# A table of mean nearest-neighbour distance, formation energy and density for crystals that contain iridium

We calculated the mean nearest-neighbour distance, formation energy and density of 9 crystals that contain iridium with SevenNet-0, using SevenNet. The table shows the results. The mean atomic mass in the table is not a calculated result but follows directly from the formula.

```
crystal	structure	mean nearest-neighbour distance (Å)	formation energy (eV/atom)	mean atomic mass (u)	density (g/cm³)
Al8CuPtIr2	C222	2.5829	-0.67	72	7.51
HfIrSi2	Pmn2_1	2.5870	-0.66	107	11.44
Al5CoNi2CuIr	Pm	2.4946	-0.64	57	7.41
CoNi2IrSi4	Pm	2.3272	-0.58	60	7.91
IrS2	rutile	2.3073	-0.32	85	8.08
IrSe2	rutile	2.4657	-0.20	117	9.32
Ir3Ru	Imm2	2.6947	-0.02	169	19.56
CoIr2	C2/c	2.6070	0.03	148	18.37
NiIr	P4/mmm	2.6112	0.03	125	16.36
```

The formation energy and the mean atomic mass tend to rise together: a higher formation energy usually goes with a higher mean atomic mass. Al5CoNi2CuIr goes against this tendency: its formation energy is higher than that of Al8CuPtIr2 (-0.64 eV/atom against -0.67 eV/atom), yet its mean atomic mass is lower (57 u against 72 u).